The table below lists the minimum direct gaps of 8 crystals with the zinc-blende structure, calculated with HSE06 in Quantum ESPRESSO. Structural relaxation was carried out beforehand with a different method, PBEsol. It should be added that the mean atomic mass follows from the formula alone and is not an outcome of the calculations.

| crystal | mean atomic mass (u) | minimum direct gap (eV) |
|---|---|---|
| ZnS | 49 | 3.314 |
| CdS | 72 | 1.963 |
| CuBr | 72 | 2.131 |
| AlP | 29 | 4.163 |
| MgS | 28 | 4.513 |
| HgS | 116 | 0.254 |
| ZnO | 41 | 2.225 |
| BeS | 21 | 6.901 |

On the whole, a larger minimum direct gap is accompanied by a lower mean atomic mass. An exception is ZnS. Its minimum direct gap (3.314 eV) is larger than that of ZnO (2.225 eV), yet its mean atomic mass, 49 u, is higher than the 41 u of ZnO.